## Calculated degree of spin polarisation near the Fermi level and formation energy of crystals that contain carbon

The table lists degree of spin polarisation near the Fermi level and formation energy for 11 crystals that contain carbon, calculated with LDA in VASP. Whether each of these crystals can actually be made is not established by calculations of this kind, and some are known only on paper.

| crystal | degree of spin polarisation (%) | formation energy (eV/atom) |
|---|---|---|
| CoNiC2 (P4/mmm) | 25.5 | 1.232 |
| VSnPbC (P3m1) | 48.0 | 0.832 |
| MnPd3B2C2 (P-6m2) | 9.1 | 0.444 |
| MnNi3B2C2 (P-6m2) | 4.0 | 0.236 |
| Fe2CO (R-3m) | 72.7 | -0.432 |
| TaNbCr2CN3 (P4mm) | 17.9 | -0.808 |
| Nb2CrCN2 (P-3m1) | 9.7 | -0.823 |
| AuRuC2O6 (R-3) | 61.4 | -1.076 |
| MnAuC2O6 (R-3) | 100.0 | -1.268 |
| FeCoC2O6 (R-3) | 98.7 | -1.392 |
| VAuC2O6 (R-3) | 100.0 | -1.464 |

Where the degree of spin polarisation near the Fermi level is higher, the formation energy is usually lower. Compared with MnNi3B2C2, CoNiC2 has a higher degree of spin polarisation near the Fermi level (25.5 % against 4.0 %) but a higher formation energy (1.232 eV/atom against 0.236 eV/atom), contrary to the tendency. The comparison of VSnPbC with Nb2CrCN2 runs against the tendency too: degree of spin polarisation near the Fermi level is 48.0 % for VSnPbC and 9.7 % for Nb2CrCN2, so VSnPbC has the higher degree of spin polarisation near the Fermi level, but formation energy is 0.832 eV/atom for VSnPbC and -0.823 eV/atom for Nb2CrCN2, which makes it higher for VSnPbC. Of the crystals listed, 5 contain oxygen. Their mean degree of spin polarisation near the Fermi level is 86.6 %, against 19.0 % for the others.